For 9 crystals of four elements, the effective hole mass and band gap were calculated in Quantum ESPRESSO at the RPBE level and are listed below. All geometries come from an earlier relaxation with PBE. Mean atomic masses were derived from the formulas, not obtained from the calculations.

\begin{tabular}{lrrrr}
\hline
crystal & structure & hole mass (mₑ) & band gap (eV) & mean atomic mass (u) \\
\hline
CaSc2SnO6 & R-3 & 2.80 & 3.90 & 34.5 \\
ScAl3In2N6 & P3m1 & 0.54 & 0.91 & 36.6 \\
AlGa2InO6 & Cm & 3.09 & 2.19 & 37.7 \\
TiTaAlO6 & P4\_2nm & 2.05 & 2.05 & 39.1 \\
LuAl2BiO6 & R32 & 1.25 & 2.67 & 53.4 \\
Sc2HfPbO6 & Pmn2\_1 & 1.90 & 3.25 & 57.2 \\
Zn3CdSeS3 & Amm2 & 0.37 & 1.17 & 60.5 \\
Ba4TaGaO8 & C2/m & 3.45 & 3.22 & 66.3 \\
ZnCd3SeS3 & Amm2 & 0.30 & 1.17 & 72.2 \\
\hline
\end{tabular}

- Crystals with a larger effective hole mass mostly have a larger band gap as well, though not in every case.
- Compare AlGa2InO6 with Sc2HfPbO6. The effective hole mass of AlGa2InO6 is larger (3.09 mₑ against 1.90 mₑ), yet its band gap (2.19 eV) is smaller than that of Sc2HfPbO6 (3.25 eV).
- TiTaAlO6 and LuAl2BiO6 form a further exception. TiTaAlO6 has the larger effective hole mass (2.05 mₑ against 1.25 mₑ), yet its band gap (2.05 eV) is smaller than that of LuAl2BiO6 (2.67 eV).
- Of the crystals in the table, 6 contain oxygen. Their mean effective hole mass is 2.42 mₑ, compared with 0.40 mₑ for the remainder.
- Of all entries, Ba4TaGaO8 has the largest effective hole mass at 3.45 mₑ, while ZnCd3SeS3 has the smallest at 0.30 mₑ.